For 12 sheets that contain germanium, the mean nearest-neighbour distance and band gap were calculated with PBEsol, using VASP. The values are given in the table below.

```
crystal,mean nearest-neighbour distance (Å),band gap (eV)
MgTi2GeO6,1.927,2.49
CdGeI4,2.977,1.93
GeSn3Se4S4,2.544,0.58
Ge2Sn3Se3S7,2.497,0.50
Ge4SnSe3S7,2.441,0.19
GeSnTe3Se,2.732,0.00
Ge2SnBi3Sb3Se12,2.785,0.00
HgGeTe2,2.701,0.00
GeSnPbS4,2.589,0.00
Ge2Sb2Te,2.646,0.00
Ge2TeSeS2,2.475,0.00
Ti2GeO2,1.973,0.00
```

The smallest mean nearest-neighbour distance is obtained for MgTi2GeO6, with 1.927 Å, and the largest for CdGeI4, with 2.977 Å. The values of the mean nearest-neighbour distance and of the band gap show no evident relation to each other in this table.